The table lists 6 sheets that contain selenium together with their ionisation energy and density of states near the Fermi level. All values were calculated with PBE+D3(BJ) in GPAW.

| crystal | form | ionisation energy (eV) | DOS within 0.2 eV of the Fermi level (states/eV per atom) |
|---|---|---|---|
| ReSeS | single layer | 5.29 | 0.57 |
| TiSe2 | parallel, Se over Se | 5.95 | 0.29 |
| TiSeS | 2 layers | 6.16 | 0.24 |
| TiSnSe4 | 2 layers | 5.49 | 0.22 |
| HfSnSe4 | single layer | 5.76 | 0.21 |
| GeSeS | single layer | 5.66 | 0.14 |

We find no clear trend connecting density of states near the Fermi level and ionisation energy for these crystals. For the ionisation energy, a mean of 5.87 eV holds for the 3 crystals that contain titanium, and a mean of 5.57 eV for the others.